Using G0W0@PBE as implemented in VASP, we computed the band gaps of 9 crystals of space group R-3m. The table below summarizes these values. The calculations start from structures that had already been relaxed with PBEsol. The mean atomic mass is included for reference and is obtained from the formula alone, not from the calculations.

| crystal | band gap (eV) | mean atomic mass (u) |
|---|---|---|
| B | 1.9 | 10.81 |
| MgCN2 | 6.2 | 16.08 |
| MgO2 | 5.5 | 18.77 |
| Na2HCl | 6.5 | 20.61 |
| ScAlN2 | 1.9 | 24.99 |
| LiRhO2 | 2.6 | 35.46 |
| YGaN2 | 2.3 | 46.66 |
| Sr2BIN2 | 3.8 | 56.83 |
| BaPbS2 | 2.5 | 102.16 |

Across these crystals, knowing the mean atomic mass says little about the band gap.